Table: density and effective electron mass for crystals that contain magnesium

The table below lists the density and effective electron mass of 11 crystals that contain magnesium, all calculated with r2SCAN in the unnamed plane-wave code.

| crystal | structure | density (g/cm³) | electron mass (mₑ) |
|---|---|---|---|
| Mg4CdHg5Te10 | C2 | 5.94 | 0.086 |
| Mg3Hg3SeS5 | P3m1 | 5.08 | 0.122 |
| Mg2InCuS4 | I-42m | 3.36 | 0.228 |
| Mg2BrCl3 | P-6m2 | 2.43 | 0.383 |
| SrMgO2 | Pnma | 4.33 | 0.383 |
| MgCdSi2As2P2 | P-4 | 3.77 | 0.468 |
| Ca3MgC8 | Immm | 2.06 | 0.478 |
| MgSiSbAs | P-4 | 3.90 | 0.517 |
| Mg2SiGeAs4 | I-4 | 3.88 | 0.530 |
| MgHfF6 | R-3 | 4.19 | 0.621 |
| MgSnO2 | P2_1/m | 4.51 | 0.631 |

We see no clear connection between the density and the effective electron mass here. Of all crystals in the table, MgSnO2 has the largest effective electron mass (0.631 mₑ) and Mg4CdHg5Te10 the smallest effective electron mass (0.086 mₑ).

Calculations like these don't tell us whether all of these crystals can actually be made, and some of them exist only on paper.